For 10 crystals that contain tellurium we calculated the minimum direct gaps with optB88-vdW in SIESTA, and the table collects those values. Before these calculations, the crystal structures had already been relaxed with PBEsol. The mean atomic mass column is just worked out from the formula of each crystal.

| crystal | mean atomic mass (u) | minimum direct gap (eV) |
|---|---|---|
| TlBiTeSe (R3m) | 155.0 | 0.290 |
| MgZnHg3Te5 (Imm2) | 132.9 | 0.280 |
| Ge2Bi2Te3Se2 (Cm) | 122.7 | 0.297 |
| Cd5Te4Se (R3m) | 115.1 | 0.392 |
| Ge3SnTe4 (Pm) | 105.9 | 0.267 |
| LiBiTeSe (Pmn2_1) | 105.6 | 1.008 |
| LiIn2CuTe4 (I-4) | 101.3 | 0.734 |
| MgCdTe2 (I-42d) | 98.0 | 1.687 |
| Sc2GeTe2Se2 (Imm2) | 82.2 | 0.316 |
| Mg3TeSeS (P3m1) | 51.9 | 1.587 |

Among these crystals, MgCdTe2 has the largest minimum direct gap, 1.687 eV, while Ge3SnTe4 has the smallest, 0.267 eV. Now compare minimum direct gap with mean atomic mass: crystals with a larger minimum direct gap mostly have a lower mean atomic mass. If you compare LiBiTeSe with Sc2GeTe2Se2, it goes against the trend. LiBiTeSe has the larger minimum direct gap (1.008 eV against 0.316 eV), and still its mean atomic mass (105.6 u) is higher than that of Sc2GeTe2Se2 (82.2 u). Averaged over the 3 crystals that contain magnesium, the minimum direct gap is 1.185 eV, while the others come to 0.472 eV.